## The maximum gap near the Fermi level, distance to the site's neighbours and change in volume per atom of point defects in crystals that contain cadmium

The table collects calculated maximum gap near the Fermi level, distance to the site's neighbours and change in volume per atom for 6 point defects in crystals that contain cadmium. The method was rSCAN, and the program VASP.

| crystal | crystal structure | defect | max. gap near the Fermi level (eV) | mean distance to neighbours (Å) | change in volume (%) |
|---|---|---|---|---|---|
| CdS | R3m | 14.3% N | 0.2 | 2.3553 | -5.079 |
| MgCd6Te6Se | Cm | 16.7% In | 0.5 | 2.8344 | 2.269 |
| Cd4Te3Se | P-43m | P-doped, cell of 32 atoms | 1.0 | 2.5132 | -1.006 |
| CdSe | wurtzite | S-doped, cell of 36 atoms | 1.1 | 2.5651 | -0.707 |
| ZnCdTe2 | P3m1 | Se-doped, cell of 36 atoms | 1.2 | 2.6188 | -1.141 |
| Mg2ZnCdS4 | R-3m | 6.25% Cl | 1.8 | 2.7790 | 1.086 |

No crystal in the table exceeds MgCd6Te6Se with 16.7% In in change in volume per atom, which reaches 2.269 % there, and none falls below CdS with 14.3% N, at -5.079 %. Crystals with a larger distance to the site's neighbours mostly have a larger change in volume per atom as well. The tendency has exceptions. One is Se-doped ZnCdTe2, which has a larger distance to the site's neighbours than P-doped Cd4Te3Se (2.6188 Å against 2.5132 Å) but a change in volume per atom of -1.141 %, smaller than the -1.006 % of P-doped Cd4Te3Se.